**Calculated band gap and surface energy for films with (010) faces that contain bismuth**

I ran PBE calculations in SIESTA 5.4.2 on 8 films with (010) faces that contain bismuth, and the table below collects their band gap and surface energy.

| crystal | crystal structure | film | band gap (eV) | surface energy (J/m²) |
|---|---|---|---|---|
| BiSeI(010) | Pnma | 8.4 Å | 1.9 | 0.2 |
| Bi2Sb2Te3Se3(010) | Cm | 4.2 Å | 1.5 | 0.2 |
| Sc2BiN3(010) | Immm | 9.6 Å | 1.4 | 0.4 |
| Ge2BiSbTe5(010) | Cm | 6.2 Å | 0.8 | 0.1 |
| BiSb3Te4Se2(010) | Cm | 6.3 Å | 0.2 | 0.3 |
| BaLaBi(010) | Imm2 | 10.4 Å | 0.0 | 0.6 |
| In2Ni3Bi2(010) | C2/m | 10.4 Å | 0.0 | 1.0 |
| BaSrBi(010) | Imm2 | 8.0 Å | 0.0 | 0.6 |

For the 3 entries that contain selenium, the mean band gap comes to 1.2 eV. For the others it is 0.4 eV. Where the surface energy is higher, the band gap is usually smaller. BiSeI(010) and Ge2BiSbTe5(010) do not fit the tendency. With 0.2 J/m² against 0.1 J/m², BiSeI(010) has the higher surface energy, while its band gap of 1.9 eV is larger than the 0.8 eV of Ge2BiSbTe5(010).